## Point defects in crystals that contain nitrogen: change in volume per atom, density of states near the Fermi level and distance to the site's neighbours

For 8 point defects in crystals that contain nitrogen, the change in volume per atom, density of states near the Fermi level and distance to the site's neighbours were calculated with HISS. The calculations were done in the unnamed code. The table shows the results.

| crystal | crystal structure | defect | change in volume (%) | DOS within 0.4 eV of the Fermi level (states/eV per atom) | mean distance to neighbours (Å) |
|---|---|---|---|---|---|
| Ti2AlN | P6_3/mmc | 25% Si | −1.629 | 0.309 | 2.79 |
| YZrN2 | R-3m | Ti-doped, cell of 28 atoms | −1.410 | 0.188 | 2.24 |
| TaMoN | P4/nmm | V-doped, cell of 24 atoms | −1.174 | 0.219 | 2.19 |
| NbN | WC type | Co-doped, cell of 36 atoms | −0.831 | 0.045 | 2.27 |
| TiN | rock salt | Pt-doped, cell of 54 atoms | 1.364 | 0.252 | 2.30 |
| Zr3InN2 | P6_3/mmc | B-doped, cell of 36 atoms | 1.393 | 0.357 | 2.31 |
| HfN | rock salt | 12.5% Cd | 1.831 | 0.226 | 2.33 |
| WN | WC type | Sr-doped, cell of 36 atoms | 3.673 | 0.273 | 2.37 |

In most cases, a higher density of states near the Fermi level goes with a larger distance to the site's neighbours. The trend does not hold for V-doped TaMoN and Co-doped NbN. V-doped TaMoN has a density of states near the Fermi level of 0.219 states/eV per atom, while Co-doped NbN has 0.045 states/eV per atom. However, V-doped TaMoN has a distance to the site's neighbours of 2.19 Å, which is smaller than the 2.27 Å of Co-doped NbN. B-doped Zr3InN2 and Sr-doped WN are another exception. B-doped Zr3InN2 has the higher density of states near the Fermi level, with 0.357 states/eV per atom against 0.273 states/eV per atom. Still, its distance to the site's neighbours of 2.31 Å is smaller than the 2.37 Å of Sr-doped WN. Among these crystals, the distance to the site's neighbours is largest for Ti2AlN with 25% Si, with 2.79 Å. It is smallest for V-doped TaMoN, with 2.19 Å.